Using SIESTA with vdW-DF-cx, the mean nearest-neighbour distance and maximum zone-centre phonon frequency without LO shift of 9 crystals that contain gallium were calculated, and they are listed in the following table. The mean atomic mass in the table is not a calculated result but follows directly from the formula.

| crystal | structure | mean nearest-neighbour distance (Å) | mean atomic mass (u) | max. phonon at Γ, no LO shift (cm⁻¹) |
|---|---|---|---|---|
| GaIn2Sb3 | Imm2 | 2.74 | 111 | 209 |
| AlGa2Sb3 | Imm2 | 2.68 | 89 | 314 |
| GaSb | wurtzite | 2.68 | 96 | 225 |
| GaSb | zinc blende | 2.68 | 96 | 224 |
| GaIr | CsCl type | 2.64 | 131 | 160 |
| GaGe | zinc blende | 2.50 | 71 | 188 |
| GaP | zinc blende | 2.38 | 50 | 352 |
| Cr3GaO | Pm-3m | 2.06 | 48 | 500 |
| GaAgO2 | R-3m | 2.04 | 52 | 654 |

As a tendency, the maximum zone-centre phonon frequency without LO shift decreases as the mean atomic mass increases, so crystals with a higher mean atomic mass mostly show a lower maximum zone-centre phonon frequency without LO shift. GaSb (wurtzite) goes against this tendency: its mean atomic mass is higher than that of GaGe (96 u against 71 u), yet its maximum zone-centre phonon frequency without LO shift is higher (225 cm⁻¹ against 188 cm⁻¹). The highest maximum zone-centre phonon frequency without LO shift belongs to GaAgO2, at 654 cm⁻¹, while GaIr has the lowest, at 160 cm⁻¹.